Computed substitution energy, change in volume per atom and density of states near the Fermi level in molybdenum-doped crystals

Here you find 10 molybdenum-doped crystals with their substitution energy, change in volume per atom and density of states near the Fermi level, all calculated with PBEsol using GPAW 26.7.0.

```
crystal  crystal structure                                                                defect  substitution energy (eV)  change in volume (%)  DOS within 0.4 eV of the Fermi level (states/eV per atom)
WSi2                I4/mmm   Mo-doped, −3.6% biaxial strain in the (001) plane, cell of 27 atoms                     −0.53                 −0.03                                                       0.16
Ti                     hcp  Mo-doped, +1.6% biaxial strain in the (0001) plane, cell of 36 atoms                      0.66                 −0.18                                                       1.27
Ta5Si3            P6_3/mcm                                            Mo-doped, cell of 32 atoms                     −0.02                 −0.58                                                       0.62
Zr2V3Fe               R-3m                                            Mo-doped, cell of 24 atoms                      0.35                 −1.63                                                       0.97
Hf2S              P6_3/mmc                                            Mo-doped, cell of 24 atoms                      1.80                 −1.71                                                       0.57
WSiGe                 I4mm                                            Mo-doped, cell of 27 atoms                     −0.58                 −0.07                                                       0.20
W2Si3Ge               Cmmm                                            Mo-doped, cell of 24 atoms                     −0.48                 −0.08                                                       0.17
TaC              rock salt                                            Mo-doped, cell of 32 atoms                      1.44                 −0.45                                                       0.32
Ti2Cu               I4/mmm                                            Mo-doped, cell of 27 atoms                      0.90                 −0.50                                                       0.89
Ta2C             CdI2 type                                            Mo-doped, cell of 27 atoms                      0.74                 −0.50                                                       0.30
```

The change in volume per atom ranges from −1.71 % for Mo-doped Hf2S up to −0.03 % for Mo-doped WSi2. As a rule, where the substitution energy is higher, the change in volume per atom is smaller. Not every pair fits. The change in volume per atom of Mo-doped TaC is larger than that of Mo-doped Zr2V3Fe (−0.45 % against −1.63 %), although the substitution energy of Mo-doped TaC is higher (1.44 eV against 0.35 eV). The defects are neutral, and their energies are given for atoms exchanged with the pure elements.